For 11 crystals of space group P-3m1, the band gap and mean nearest-neighbour distance were calculated with r2SCAN+rVV10 in the unnamed plane-wave code and are given in the table.

\begin{tabular}{lrr}
\hline
crystal & band gap (eV) & mean nearest-neighbour distance (Å) \\
\hline
HfIn2CdO4 & 0.00 & 2.0741 \\
Co2NiSi6 & 0.00 & 2.2811 \\
Sc2Ge2O5 & 1.08 & 2.1907 \\
Sr3Ta2NbO9 & 0.00 & 2.1642 \\
Ca2Bi2Te5 & 0.00 & 3.0820 \\
Y2Ge2O5 & 0.64 & 2.2854 \\
InBP2 & 0.00 & 2.3600 \\
CaCd2Sb2 & 0.56 & 2.9436 \\
VCrTe4 & 0.00 & 2.7052 \\
Al3Ni2 & 0.00 & 2.4167 \\
Sn2Sb2O5 & 0.00 & 2.3508 \\
\hline
\end{tabular}

Mean nearest-neighbour distance ranges from 2.0741 Å for HfIn2CdO4 to 3.0820 Å for Ca2Bi2Te5. Band gap does not follow mean nearest-neighbour distance in any clear way across these crystals. Sc2Ge2O5 and Sr3Ta2NbO9 have nearly the same mean nearest-neighbour distance (2.1907 Å and 2.1642 Å) but clearly different band gap (1.08 eV and 0.00 eV).